# Outward shift of the neighbours and maximum shift of a host atom of tin vacancies in crystals that contain tin

We run PET-OMat-S calculations in UPET on 12 tin vacancies in crystals that contain tin and collect their outward shift of the neighbours and maximum shift of a host atom in the table below.

```
crystal     crystal structure                                                               defect  mean outward shift of neighbours (Å)  max. shift of a host atom (Å)
SiGeSn2                  P3m1                 Sn vacancy (next to 1 Ge and 3 Si), cell of 31 atoms                                 −0.75                           2.52
SnSe2                       –                                  Sn vacancy, sheet, cell of 35 atoms                                 −0.27                           1.18
TiSn3S8                  R-3m                                         Sn vacancy, cell of 23 atoms                                 −0.17                           0.87
SiGe2Sn3N8               Imm2                           Sn vacancy (4-fold site), cell of 27 atoms                                  0.19                           0.54
MgSnN2                    R3m                                         Sn vacancy, cell of 63 atoms                                  0.28                           0.39
SnC                       R3m                           Sn vacancy (site 4 of 4), cell of 31 atoms                                  0.11                           0.22
BaSnO3       cubic perovskite                                         Sn vacancy, cell of 39 atoms                                  0.11                           0.14
Zr2NiPtSn2                R3m                          Sn vacancy (10-fold site), cell of 23 atoms                                 −0.02                           0.11
SnO2                 P4_2/mnm  Sn vacancy, +2% biaxial strain in the (001) plane, cell of 23 atoms                                  0.09                           0.10
Fe3Sn                P6_3/mmc                                         Sn vacancy, cell of 23 atoms                                 −0.07                           0.08
Pd5GeSn                P4/mmm                                         Sn vacancy, cell of 27 atoms                                 −0.02                           0.04
Pd3Sn              Cu3Au type                                         Sn vacancy, cell of 31 atoms                                 −0.01                           0.01
```

The maximum shift of a host atom runs from 0.01 Å for the Sn vacancy in Pd3Sn up to 2.52 Å for the Sn vacancy in SiGeSn2. Sorting by outward shift of the neighbours doesn't sort the crystals by maximum shift of a host atom in any clear way. Group the 3 crystals that contain germanium together, and their mean maximum shift of a host atom comes to 1.03 Å. The rest come to 0.34 Å.